For 11 crystals of three elements, the formation energy and net spin moment per atom given below were calculated with PBE+U using VASP.

```
crystal	formation energy (eV/atom)	net moment per atom (μB)
K2CoF5 (C2/m)	-2.71	0.000
Li3Cr4O8 (R-3m)	-2.32	0.733
Na3Cr6O13 (C2/m)	-2.00	0.591
V2Sb2O7 (Imma)	-1.92	0.000
Na4Mn5O12 (P-3)	-1.81	0.714
Cr2SeO5 (C2/m)	-1.56	0.000
Cs5Fe3O6 (I-42d)	-1.55	0.214
EuIn3Pd3 (Pmmn)	-0.56	1.019
LaGd2Co2 (R-3)	-0.07	2.892
Gd3Fe3Pb4 (I-43d)	0.04	1.515
Eu5Co2C6 (R-3m)	0.57	2.815
```

Of all entries, the highest formation energy belongs to Eu5Co2C6 (0.57 eV/atom) and the lowest formation energy to K2CoF5 (-2.71 eV/atom). On the whole, the net spin moment per atom increases with the formation energy, though the trend admits exceptions. Cr2SeO5 has a higher formation energy than Li3Cr4O8 (-1.56 eV/atom against -2.32 eV/atom), yet its net spin moment per atom is smaller, at 0.000 μB against 0.733 μB. The mean formation energy is -1.86 eV/atom for the 6 crystals that contain oxygen and -0.55 eV/atom for all other crystals in the table.